Films that contain aluminium: calculated electron affinity and band gap

Calculated values of the electron affinity and band gap are presented for 9 films that contain aluminium. The calculations were carried out with VASP at the r2SCAN level.

```
crystal	crystal structure	film	electron affinity (eV)	band gap (eV)
AlInSbP(11-20)	R3m	6.5 Å	4.64	0.668
AlCuS2(110)	I-42d	5.6 Å	4.51	1.333
AlAs(110)	–	14 Å, As at the surface	4.39	1.220
Al4As3P(010)	Cm	6.0 Å	4.36	1.432
Al2GaInSbAs3(010)	Cm	8.3 Å	3.95	1.341
Al2BAs3(010)	Imm2	22.8 Å	3.94	0.894
AlP(10-10)	wurtzite	16.7 Å	3.75	2.153
ZnAlSbTe(11-20)	R3m	8.7 Å	3.72	1.572
CaAl2O4(010)	P2_1/m	3.8 Å	1.24	4.313
```

Of the crystals considered, AlInSbP(11-20) has the largest electron affinity, at 4.64 eV, whereas CaAl2O4(010) has the smallest, at 1.24 eV. A larger band gap is, for the most part, accompanied by a smaller electron affinity. AlCuS2(110) and Al2BAs3(010) run counter to this tendency. The band gap of AlCuS2(110) (1.333 eV) exceeds that of Al2BAs3(010) (0.894 eV), whereas the electron affinity of AlCuS2(110) (4.51 eV) is larger than that of Al2BAs3(010) (3.94 eV).